Calculated values of the minimum optical phonon frequency and formation energy are presented for 8 crystals that contain sulfur. The calculations were carried out with VASP at the PBEsol level. The mean atomic mass requires no calculation, as it is fixed by the chemical formula.

```
crystal	structure	min. optical phonon at Γ (cm⁻¹)	formation energy (eV/atom)	mean atomic mass (u)
ZnCS3	R-3c	-56	-0.005	35
Hg2SeS	P-4m2	19	-0.183	128
MoSnS4	I-4	20	-0.293	57
Zn2CdSe2S	P3m1	41	-0.653	72
Ga2TeS2	I4_1md	46	-0.566	66
NaS	P6_3/mmc	65	-0.842	28
ZnCuS2	P3m1	72	-0.473	48
NaYbS2	R-3m	121	-1.894	65
```

Across the table, the minimum optical phonon frequency spans from -56 cm⁻¹ in ZnCS3 up to 121 cm⁻¹ in NaYbS2. In broad terms, the formation energy tends to be lower where the minimum optical phonon frequency is higher. ZnCuS2 and Zn2CdSe2S run counter to this tendency. The minimum optical phonon frequency of ZnCuS2 (72 cm⁻¹) exceeds that of Zn2CdSe2S (41 cm⁻¹), whereas the formation energy of ZnCuS2 (-0.473 eV/atom) is higher than that of Zn2CdSe2S (-0.653 eV/atom). Where a phonon frequency in the table is negative, it is to be read as imaginary. An imaginary frequency implies that this form of the structure is not stable.